## Crystals that contain tellurium: formation energy and volume per atom

The table gives formation energy and volume per atom for 14 crystals that contain tellurium, calculated with PET-OMAD-S in UPET 0.3.1.

| crystal | formation energy (eV/atom) | volume per atom (Å³) |
|---|---|---|
| ScTe (P6_3/mmc) | -1.2336 | 24.33 |
| RbLuTe2 (R-3m) | -1.1584 | 35.20 |
| Mg2Sn2TeSe2S (Pmmm) | -0.7288 | 24.07 |
| ScTe (wurtzite) | -0.7168 | 32.44 |
| Nb2Te3 (C2/m) | -0.4624 | 23.78 |
| SnPb3Te2Se2 (Pm) | -0.4186 | 30.55 |
| ZnCd5Te6 (P31m) | -0.3796 | 33.13 |
| PdTe2 (Pa-3) | -0.2964 | 23.82 |
| In2Cu2Te3S (C2) | -0.2730 | 27.21 |
| HgZnTe2 (P3m1) | -0.2473 | 31.22 |
| Ge4TeSeS2 (Pmmm) | -0.1632 | 21.48 |
| Hg4Te3Se (P-4m2) | -0.1451 | 33.14 |
| HgZnTe2 (R-3m) | -0.1136 | 24.83 |
| InGeSbTe4 (I-4m2) | -0.0602 | 29.86 |

Volume per atom and formation energy show no clear relation in this table. RbLuTe2 has the largest volume per atom in the table, 35.20 Å³. The smallest belongs to Ge4TeSeS2, with 21.48 Å³. Mean volume per atom: 24.25 Å³ for the 3 crystals that contain sulfur, 29.30 Å³ for the others.